This page collects the minimum direct gaps of 10 crystals of space group R-3, as calculated with LDA in ABINIT 10.8.3. Structures were not relaxed in these runs but taken from a prior relaxation with PBEsol. The mean atomic mass was worked out from the formula of each crystal, not from the calculations.

| crystal | mean atomic mass (u) | minimum direct gap (eV) |
|---|---|---|
| LiNbCl6 | 39 | 2.152 |
| BaTiB2O6 | 30 | 2.554 |
| Li8PbO6 | 24 | 2.623 |
| NaSbO3 | 39 | 2.853 |
| Mg6WSeO12 | 30 | 2.915 |
| KSbO3 | 42 | 2.932 |
| Mg6WTeO12 | 32 | 3.436 |
| BaSnB2O6 | 37 | 4.061 |
| BaZrB2O6 | 35 | 4.291 |
| LiNbF6 | 27 | 5.429 |

The table shows no clear relationship between the mean atomic mass and the minimum direct gap.